**Density of states near the Fermi level and work function for a set of films with (111) faces**

Calculated values of density of states near the Fermi level and work function are reported here for 11 films with (111) faces. All calculations used r2SCAN as implemented in GPAW. Structures used here come from an earlier relaxation with PBEsol.

| crystal | crystal structure | film | DOS within 0.2 eV of the Fermi level (states/eV per atom) | work function (eV) |
|---|---|---|---|---|
| Ag(111) | fcc | 14.0 Å | 0.266 | 4.41 |
| In2Cu3(111) | – | 10 Å, In at the surface | 0.272 | 3.16 |
| Cu(111) | – | 10 Å, Cu at the surface | 0.299 | 4.84 |
| Al3Ag(111) | Cu3Au type | 11.6 Å | 0.394 | 4.01 |
| Al2Pt(111) | antifluorite | 13.6 Å | 0.430 | 4.23 |
| Ta2Co3Si4(111) | – | 9 Å, Ta at the surface | 0.432 | 3.64 |
| Cu2Ru3(111) | – | 11 Å, Cu at the surface | 0.874 | 4.73 |
| Ir(111) | fcc | 19.9 Å | 0.999 | 5.51 |
| Ir3Ru2(111) | – | 11 Å, Ru at the surface | 1.078 | 5.09 |
| Rh(111) | fcc | 4.4 Å | 1.709 | 5.17 |
| Pd(111) | fcc | 6.7 Å | 2.178 | 5.20 |

The largest work function in the table belongs to Ir(111) (5.51 eV), the smallest to In2Cu3(111) (3.16 eV). Where the work function is larger, the density of states near the Fermi level is usually higher too. Compared with Ta2Co3Si4(111), Ag(111) has a larger work function (4.41 eV against 3.64 eV) but a lower density of states near the Fermi level (0.266 states/eV per atom against 0.432 states/eV per atom), contrary to the tendency.